# Calculated values for crystals that contain rubidium: band gap, longitudinal speed of sound and shear modulus

Each of the 10 crystals that contain rubidium in the table has been treated with PBEsol in Quantum ESPRESSO 7.5, and the band gap, longitudinal speed of sound and shear modulus given there are the results of these calculations.

```
crystal          structure  band gap (eV)  longitudinal speed of sound (km/s)  shear modulus (GPa)
Rb4IBr3              Pm-3m          4.034                                2.49                 6.40
RbZnF3    cubic perovskite          3.718                                5.10                37.84
Rb2MgF4             I4/mmm          6.412                                4.32                22.70
Rb2BrF              P4/mmm          4.319                                2.91                 8.79
RbKCd2F6             Fm-3m          2.935                                4.55                23.03
RbK3Br4              Pm-3m          4.290                                2.94                 7.86
Cs3RbI4              Pm-3m          3.830                                2.08                 4.60
RbW3                 Fm-3m          0.000                                3.98                49.16
RbKCl2              P4/mmm          4.952                                3.47                 9.10
CsRbSnF6              P3m1          5.519                                2.86                10.68
```

The table shows a general tendency for the longitudinal speed of sound to rise with the shear modulus, even if individual crystals depart from it. A comparison of RbW3 with RbKCd2F6 runs the other way. With 49.16 GPa against 23.03 GPa, the shear modulus of RbW3 is higher, while its longitudinal speed of sound, 3.98 km/s against 4.55 km/s, is lower. Band gaps calculated with PBEsol are usually smaller than measured ones.